## Change in volume per atom and distance to the site's neighbours of mercury-doped crystals

Listed here are 17 mercury-doped crystals, each with its change in volume per atom and distance to the site's neighbours as calculated in VASP at the PBE level.

| crystal | crystal structure | defect | change in volume (%) | mean distance to neighbours (Å) |
|---|---|---|---|---|
| InBr | Cmcm | Hg-doped, cell of 24 atoms | -3.708 | 3.3645 |
| InTlTe2 | I4/mcm | Hg-doped, cell of 32 atoms | -1.028 | 3.6198 |
| InAuTeSe | R3m | Hg-doped, cell of 28 atoms | -0.893 | 2.8755 |
| In2SbAs | P-4m2 | Hg-doped, cell of 32 atoms | -0.309 | 2.7586 |
| MgCd | Pmma | Hg-doped, cell of 32 atoms | -0.049 | 3.1276 |
| Li2CdPb | Heusler | Hg-doped, cell of 32 atoms | -0.030 | 2.9329 |
| GaInAsN | R3m | Hg-doped, cell of 28 atoms | 0.293 | 2.4575 |
| Al2InN3 | Cmc2_1 | Hg-doped, cell of 36 atoms | 0.677 | 2.3233 |
| AlGaSbP | I2_12_12_1 | Hg-doped, cell of 32 atoms | 0.921 | 2.6907 |
| NaSrIn3P4 | P-43m | Hg-doped, cell of 36 atoms | 1.422 | 2.5782 |
| SrLi4S2Br2 | P4/mmm | Hg-doped, cell of 36 atoms | 1.997 | 2.7062 |
| Cu2ZnSnSe4 | I-4 | Hg-doped, cell of 32 atoms | 3.003 | 2.6907 |
| Ti2GaCuO6 | R3 | Hg-doped, cell of 40 atoms | 3.470 | 2.3352 |
| ScGaO3 | R3c | Hg-doped, cell of 40 atoms | 3.839 | 2.3385 |
| CsAlO2 | Fd-3m | Hg-doped, cell of 32 atoms | 4.418 | 2.1940 |
| LiZnN | half-Heusler | Hg-doped, cell of 48 atoms | 4.745 | 2.4111 |
| LiVNiO4 | Cmcm | Hg-doped, cell of 28 atoms | 5.201 | 2.2885 |

The largest change in volume per atom in the table belongs to Hg-doped LiVNiO4 (5.201 %), and the smallest to Hg-doped InBr (-3.708 %). The change in volume per atom and the distance to the site's neighbours broadly move in opposite directions here, with a larger change in volume per atom typically paired with a smaller distance to the site's neighbours. Hg-doped SrLi4S2Br2 and Hg-doped GaInAsN break the pattern: Hg-doped SrLi4S2Br2 has the larger change in volume per atom of the two (1.997 % versus 0.293 %), and still its distance to the site's neighbours (2.7062 Å) is larger than that of Hg-doped GaInAsN (2.4575 Å). Taken as a group, the 4 crystals that contain oxygen have a mean change in volume per atom of 4.232 %, the others one of 0.542 %.